The table below lists the maximum zone-centre phonon frequency without LO shift, mean nearest-neighbour distance and minimum optical phonon frequency of 9 crystals that contain aluminium, all calculated with PET-MAD-S 1.6+D3(BJ) in UPET.

| crystal | max. phonon at Γ, no LO shift (cm⁻¹) | mean nearest-neighbour distance (Å) | min. optical phonon at Γ (cm⁻¹) |
|---|---|---|---|
| AlB7As8 (Pmm2) | 951 | 1.96 | −134.3 |
| AlB2PN2 (Cm) | 1404 | 1.58 | 183.6 |
| Al2PN (Pmc2_1) | 669 | 2.02 | 151.9 |
| Al2TeSe (R3m) | 439 | 2.55 | 58.0 |
| YAlInN3 (P3m1) | 673 | 2.23 | 119.9 |
| AlPS4 (P-42c) | 591 | 2.09 | 66.8 |
| AlGaO3 (R-3) | 726 | 1.87 | 185.3 |
| Al2BAsN4 (Cm) | 957 | 1.76 | 56.0 |
| YSc3Al2N6 (Pmm2) | 762 | 2.12 | −182.0 |

The largest mean nearest-neighbour distance in the table belongs to Al2TeSe (2.55 Å), while AlB2PN2 has the smallest (1.58 Å). A higher maximum zone-centre phonon frequency without LO shift usually goes together with a smaller mean nearest-neighbour distance in this table. A case that does not fit is that of YAlInN3 and AlPS4. The maximum zone-centre phonon frequency without LO shift is 673 cm⁻¹ for YAlInN3 and 591 cm⁻¹ for AlPS4, and the mean nearest-neighbour distance is 2.23 Å and 2.09 Å, so the crystal with the higher maximum zone-centre phonon frequency without LO shift here has the larger mean nearest-neighbour distance. Likewise, YSc3Al2N6 has a higher maximum zone-centre phonon frequency without LO shift than Al2PN (762 cm⁻¹ and 669 cm⁻¹, respectively), and yet its mean nearest-neighbour distance is larger, with 2.12 Å compared with 2.02 Å. Imaginary phonon frequencies are listed in the table as negative numbers. Where such a value appears, the structure is not stable in the form given.